### Band gaps for crystals of space group R3m

For 8 crystals of space group R3m we calculated the band gaps with PBEsol in Quantum ESPRESSO. The values are set out in the following table. Structural relaxation was carried out separately, with PBE, prior to these calculations. The mean atomic mass is derived from the formula, not from the calculations.

```
crystal   mean atomic mass (u)  band gap (eV)
Cd3PbS4                     84          1.182
Cd3PbSe4                   108          0.811
Cd3PbTe4                   132          0.794
Sc4In3N7                    44          0.761
InBN2                       38          0.754
KNaPd4O6                    49          0.196
GaIn3As4                    89          0.000
Hf7NbC4                    116          0.000
```

- Down one group of the periodic table, the band gap drops step by step: Cd3PbS4 1.182 eV, Cd3PbSe4 0.811 eV, Cd3PbTe4 0.794 eV.
- No clear trend links mean atomic mass with band gap across these crystals.
- The 3 crystals that contain lead have a mean band gap of 0.929 eV, against 0.342 eV for the remainder.